Calculated heat capacity at 300 K, elastic constant C12 and lattice parameter a of crystals of space group P2_13

All entries in the table below, the heat capacity at 300 K, elastic constant C12 and lattice parameter a of 11 crystals of space group P2_13, are results of calculations with PET-OMAD-S performed in UPET.

```
crystal  isobaric heat capacity at 300 K (J/(K·mol of atoms))  C12 (GPa)  a (Å)
ZrSO                                                    20.80     105.15  5.673
TcSi                                                    22.05     176.63  4.728
IrSbTe                                                  24.04      68.87  6.415
AlPt                                                    23.27     131.54  4.866
PdBiSe                                                  24.51      65.70  6.419
TiSO                                                    20.56     109.40  5.368
HfSO                                                    20.88     106.85  5.632
NiBiSe                                                  24.41      62.32  6.148
ReSi                                                    22.29     204.20  4.759
PdAsSe                                                  23.94      73.86  6.083
PtBiSe                                                  24.56      73.64  6.442
```

Crystals with a higher heat capacity at 300 K mostly show a larger lattice parameter a too, even if a few do not follow this pattern. Compare TcSi with TiSO. Although TcSi has the higher heat capacity at 300 K (22.05 J/(K·mol of atoms) versus 20.56 J/(K·mol of atoms)), its lattice parameter a of 4.728 Å is smaller than that of TiSO, which is 5.368 Å. In this set, no crystal exceeds PtBiSe in heat capacity at 300 K (24.56 J/(K·mol of atoms)), and none falls below TiSO (20.56 J/(K·mol of atoms)).